This table brings together 13 crystals that contain tungsten and reports their volume per atom, density and minimum direct gap, which we compute with SCAN in VASP 6.6.1.

```json
[
  {"crystal": "In6WO12 (R-3)", "volume per atom (Å³)": 12.3, "density (g/cm³)": 7.558, "minimum direct gap (eV)": 2.679},
  {"crystal": "CaWO4 (I4_1/a)", "volume per atom (Å³)": 12.9, "density (g/cm³)": 6.182, "minimum direct gap (eV)": 4.479},
  {"crystal": "WSi2 (P6_422)", "volume per atom (Å³)": 13.2, "density (g/cm³)": 10.073, "minimum direct gap (eV)": 0.937},
  {"crystal": "WSi2 (P6_222)", "volume per atom (Å³)": 13.2, "density (g/cm³)": 10.073, "minimum direct gap (eV)": 0.931},
  {"crystal": "Ba2MgWO6 (Fm-3m)", "volume per atom (Å³)": 13.3, "density (g/cm³)": 7.243, "minimum direct gap (eV)": 3.334},
  {"crystal": "WO3 (P-42_1m)", "volume per atom (Å³)": 13.9, "density (g/cm³)": 6.910, "minimum direct gap (eV)": 1.520},
  {"crystal": "SrWO4 (I4_1/a)", "volume per atom (Å³)": 14.6, "density (g/cm³)": 6.353, "minimum direct gap (eV)": 4.879},
  {"crystal": "Ba2CaWO6 (I4/m)", "volume per atom (Å³)": 14.8, "density (g/cm³)": 6.676, "minimum direct gap (eV)": 3.278},
  {"crystal": "WO3 (P6/mmm)", "volume per atom (Å³)": 15.0, "density (g/cm³)": 6.436, "minimum direct gap (eV)": 1.715},
  {"crystal": "TiWO5 (I4mm)", "volume per atom (Å³)": 17.3, "density (g/cm³)": 4.275, "minimum direct gap (eV)": 1.016},
  {"crystal": "ZrWO5 (I4mm)", "volume per atom (Å³)": 19.4, "density (g/cm³)": 4.334, "minimum direct gap (eV)": 1.751},
  {"crystal": "BeWO4 (F-43m)", "volume per atom (Å³)": 19.8, "density (g/cm³)": 3.583, "minimum direct gap (eV)": 5.398},
  {"crystal": "WSe3 (P-42_1m)", "volume per atom (Å³)": 38.2, "density (g/cm³)": 4.567, "minimum direct gap (eV)": 1.074}
]
```

On the whole, the volume per atom falls as the density rises: where the density is higher, the volume per atom is mostly smaller. One exception involves WO3 (P-42_1m) and CaWO4. Although WO3 (P-42_1m) has the higher density, with 6.910 g/cm³ against 6.182 g/cm³, its volume per atom of 13.9 Å³ is larger than that of CaWO4, 12.9 Å³. Heavier atoms make WO3 (P-42_1m) denser than CaWO4, despite its larger volume per atom. Its mean atomic mass reaches 58 u, while that of CaWO4 is 48 u. The comparison of WSe3 with TiWO5 gives a further counterexample. Here WSe3 has the higher density (4.567 g/cm³ against 4.275 g/cm³), and its volume per atom nonetheless is larger (38.2 Å³ against 17.3 Å³). The higher density of WSe3 compared with TiWO5 comes from heavier atoms: its mean atomic mass is 105 u, against 45 u. This outweighs its larger volume per atom. A mean volume per atom of 15.3 Å³ characterizes the 10 crystals that contain oxygen, while the remaining crystals average 21.5 Å³.